Films that contain zirconium: density of states near the Fermi level and work function

Using LDA in GPAW, we obtained the density of states near the Fermi level and work function of 10 films that contain zirconium. The table shows them. Structural relaxation was done separately, with PBE.

```
crystal	crystal structure	film	DOS within 0.2 eV of the Fermi level (states/eV per atom)	work function (eV)
ZrHfN2(110)	P4/mmm	9.1 Å	0.42	2.563
Cs2ZrAsP(100)	Immm	10.4 Å	0.84	3.071
ZrTiSi4(110)	F222	6.4 Å	0.54	4.203
ZrCuSiAs(100)	P4/nmm	7.3 Å	0.51	4.778
ZrHfC2(110)	P4/mmm	9.4 Å	0.18	4.294
ZrNiP2(100)	P4/nmm	7.2 Å	0.66	4.818
ZrCoH3(100)	Cmcm	3.5 Å	0.46	3.967
ZrNi(001)	Cmcm	10.2 Å	0.89	4.160
ZrTiSi2(100)	Pmn2_1	3.7 Å	0.77	4.253
Zr2HfN3(001)	I4/mmm	6.9 Å	0.35	2.511
```

The density of states near the Fermi level ranges from 0.18 states/eV per atom for ZrHfC2(110) to 0.89 states/eV per atom for ZrNi(001). No clear trend connects the density of states near the Fermi level with the work function in this set. On average, the density of states near the Fermi level is 0.32 states/eV per atom for the 3 crystals that contain hafnium. For the rest, it is 0.67 states/eV per atom.